Calculated longitudinal speed of sound, transverse speed of sound, Young's modulus and formation energy of 8 crystals that contain oxygen (MACE-MPA-0, MACE 0.3.16).

| crystal | structure | longitudinal speed of sound (km/s) | transverse speed of sound (km/s) | Young's modulus (GPa) | formation energy (eV/atom) |
|---|---|---|---|---|---|
| HfSiGeSnO8 | Cmm2 | 7.338 | 4.12 | 295 | -2.4268 |
| Li4SiGeO6 | Cm | 6.865 | 4.00 | 116 | -2.3890 |
| ZrHfNbGeO8 | P222 | 6.794 | 3.45 | 227 | -2.9277 |
| Hf3GeO8 | P2/m | 6.240 | 3.41 | 255 | -3.1706 |
| CaZrSO2 | P4/mmm | 6.001 | 3.35 | 105 | -2.6404 |
| Sr2HfTaO6 | P4/mmm | 5.941 | 3.21 | 203 | -3.2552 |
| MgHfO3 | C2/m | 5.500 | 2.83 | 138 | -3.3060 |
| PaBa2YO6 | Fm-3m | 5.486 | 3.02 | 153 | -3.4867 |

Of all entries, HfSiGeSnO8 has the highest transverse speed of sound and MgHfO3 the lowest transverse speed of sound, at 4.12 km/s and 2.83 km/s. A higher longitudinal speed of sound tends to go with a higher transverse speed of sound, with some exceptions. Compared with PaBa2YO6, MgHfO3 has the higher longitudinal speed of sound (5.500 km/s against 5.486 km/s), yet its transverse speed of sound of 2.83 km/s is lower than the 3.02 km/s of PaBa2YO6. Averaged over the 4 crystals that contain germanium, the transverse speed of sound is 3.75 km/s. Over the others it is 3.10 km/s.